## Crystals of space group P-3m1 that contain germanium: computed minimum direct gaps

The table summarizes the minimum direct gaps computed for 7 crystals of space group P-3m1 that contain germanium, using the HSE06 method as implemented in VASP. Structural relaxation was performed separately, using PBE, before the properties were computed. Unlike the other quantities, the mean atomic mass is fixed by the chemical formula and requires no calculation.

```
crystal	mean atomic mass (u)	minimum direct gap (eV)
GeSn2Te3	115	0.38
GeSn2Te2Se	107	0.27
Ge2PbSe3	98	0.42
SiGe3	61	0.83
Mg2GeSe3	60	1.82
SiGe2	58	0.93
SiGeO4	27	5.63
```

- A broad inverse correlation between mean atomic mass and minimum direct gap is observed, with a higher mean atomic mass mostly going together with a smaller minimum direct gap.
- One counterexample is found in GeSn2Te3, whose mean atomic mass is higher than that of GeSn2Te2Se (115 u against 107 u) while its minimum direct gap is larger (0.38 eV against 0.27 eV).
- The minimum direct gaps range from 0.27 eV for GeSn2Te2Se to 5.63 eV for SiGeO4.
- A mean minimum direct gap of 2.46 eV is found for the 3 crystals that contain silicon, and of 0.72 eV for the others.